For 14 crystals that contain indium, the table gives entropy at 298 K, density and longitudinal speed of sound. The values come from PBEsol calculations run in Quantum ESPRESSO.

```
crystal       structure  entropy at 298 K (J/(K·mol of atoms))  density (g/cm³)  longitudinal speed of sound (km/s)
InF3               R-3c                                  27.64             4.68                                 3.1
In2Au      antifluorite                                  46.85            10.16                                 3.1
InSb        zinc blende                                  44.44             5.67                                 3.5
LiInSn     half-Heusler                                  38.40             5.41                                 3.6
GaInF6              R-3                                  24.51             4.67                                 3.7
InAs          rock salt                                  44.53             6.98                                 4.0
In2AsN            P-4m2                                  32.77             6.25                                 4.3
TiInCu2         Heusler                                  35.46             8.26                                 5.0
LiInSi     half-Heusler                                  28.61             4.19                                 5.2
AlInP2             P3m1                                  26.97             3.71                                 5.8
Sc3InB            Pm-3m                                  30.56             4.35                                 6.0
GaInN2            I-42d                                  19.76             6.67                                 6.3
InAlN2              R3m                                  16.51             5.48                                 6.9
ScInSi2O7            C2                                  16.15             4.22                                 7.8
```

Crystals with a higher longitudinal speed of sound mostly have a lower entropy at 298 K. InAs and InF3 go against this: InAs has the higher longitudinal speed of sound of the two (4.0 km/s against 3.1 km/s), yet its entropy at 298 K is higher, 44.53 J/(K·mol of atoms) against 27.64 J/(K·mol of atoms).